Exercise on oxygen vacancies: maximum shift of a host atom, outward shift of the neighbours, defect formation energy and gap between filled and empty levels

We start from 10 oxygen vacancies. For each of them the table gives the maximum shift of a host atom, outward shift of the neighbours, defect formation energy and gap between filled and empty levels, calculated at the PBEsol level with the unnamed plane-wave code.

| crystal | crystal structure | defect | max. shift of a host atom (Å) | mean outward shift of neighbours (Å) | defect formation energy (eV) | gap between filled and empty levels (eV) |
|---|---|---|---|---|---|---|
| NaHO | P2_1/m | O vacancy, cell of 23 atoms | 0.8 | −0.767 | 3.630 | 3.423 |
| GaCuW2O8 | P2 | O vacancy (site 2 of 4), cell of 23 atoms | 0.7 | −0.142 | 4.661 | 0.687 |
| Mg2ZnCdO4 | P4/mmm | O vacancy (next to 2 Cd and 4 Mg), cell of 31 atoms | 0.6 | −0.087 | 4.049 | 1.223 |
| CoAgO2 | P6_3/mmc | O vacancy, cell of 31 atoms | 0.6 | −0.203 | 3.015 | 0.394 |
| Ba2CoO4 | Pnma | O vacancy (5-fold site), cell of 27 atoms | 0.6 | 0.211 | 2.027 | 0.000 |
| Si3SnO8 | C2/m | O vacancy (next to 2 Si and 1 Sn), cell of 47 atoms | 0.5 | −0.064 | 4.668 | 3.236 |
| BiFeO3 | R3c | O vacancy, cell of 39 atoms | 0.3 | −0.016 | 3.480 | 0.315 |
| SnSiO4 | Cmmm | O vacancy (3-fold site), −1% biaxial strain in the (001) plane, cell of 23 atoms | 0.3 | 0.112 | 3.909 | 2.337 |
| BaSr2Ti3O9 | P-3m1 | O vacancy (site 1 of 2), cell of 29 atoms | 0.2 | 0.152 | 5.269 | 0.000 |
| HfO2 | P2_1/c | O vacancy (3-fold site), cell of 23 atoms | 0.1 | −0.016 | 1.164 | 0.921 |

Compare the maximum shift of a host atom with the outward shift of the neighbours: where the first is larger, the second is usually smaller. Compare the O vacancy in Ba2CoO4 with the O vacancy in BiFeO3. Although the O vacancy in Ba2CoO4 has the larger maximum shift of a host atom of the two (0.6 Å against 0.3 Å), its outward shift of the neighbours of 0.211 Å is larger than the −0.016 Å of the O vacancy in BiFeO3. These are neutral defects. The energies assume that atoms are exchanged with the pure elements.